A computational survey of formation energy and band gap in crystals that contain caesium

This table collects r2SCAN results for the formation energy and band gap of 10 crystals that contain caesium. I performed the calculations with VASP. The mean atomic mass in the table is not a result of the calculations but follows directly from each formula.

```
crystal	structure	mean atomic mass (u)	formation energy (eV/atom)	band gap (eV)
CsS2O6	Fd-3m	32.56	-0.72	0.000
CsRbAgAsCl6	F-43m	61.39	-1.39	1.448
CsNbS3	cubic perovskite	64.40	-1.14	0.000
Cs2PtCl3F3	Fmm2	69.36	-1.92	2.289
Cs2CuPBr6	P4/mmm	83.98	-1.12	0.000
CsSnIBrCl	Pmm2	98.77	-1.40	0.703
Cs2SnI5Br	I4mm	122.10	-1.29	0.552
Cs2ZrI6	Fm-3m	124.27	-1.64	2.095
CsTaTe3	P6_3/mmc	139.33	-0.75	0.000
CsBi2	cubic Laves	183.62	-0.35	0.000
```

The 3 crystals that contain chlorine have a mean band gap of 1.480 eV, against 0.378 eV for the rest. Across the table, the formation energy and the band gap broadly move in opposite directions. Compare CsRbAgAsCl6 and CsSnIBrCl. The formation energy of CsRbAgAsCl6 is higher (−1.39 eV/atom against −1.40 eV/atom), but its band gap is larger (1.448 eV against 0.703 eV), contrary to the tendency.

Whether all of these crystals can actually be made is not addressed by the calculations, and some of them exist only on paper.